**Crystals that contain arsenic, calculated elastic constant C12, density, volume per atom and shear modulus**

The following table gives elastic constant C12, density, volume per atom and shear modulus for 6 crystals that contain arsenic. These are calculated values, obtained with VASP 6.6.1 at the PBEsol+D3(BJ) level.

```
crystal     structure  C12 (GPa)  density (g/cm³)  volume per atom (Å³)  shear modulus (GPa)
GaAs      zinc blende         55              5.5                22.016                43.94
Ga4SbAs3        P-43m         51              5.6                23.364                40.35
Al4SbAs3        P-43m         55              4.0                23.767                36.22
In4SbAs3        P-43m         46              5.8                28.876                23.30
Sr3BiAs         Pm-3m          3              4.9                37.318                22.54
TlAs      zinc blende         43              7.9                29.292                19.88
```

Broadly, elastic constant C12 and volume per atom move in opposite directions: where the elastic constant C12 is higher, the volume per atom is usually smaller. Al4SbAs3 and Ga4SbAs3 are an exception: the elastic constant C12 of Al4SbAs3 is higher (55 GPa against 51 GPa), but its volume per atom of 23.767 Å³ is larger than that of Ga4SbAs3 (23.364 Å³). Going down the group, with only one element changing, the elastic constant C12 falls at each step: Al4SbAs3 55 GPa, Ga4SbAs3 51 GPa, In4SbAs3 46 GPa. Splitting the table, the 3 crystals that contain antimony give a mean elastic constant C12 of 51 GPa and the others 34 GPa.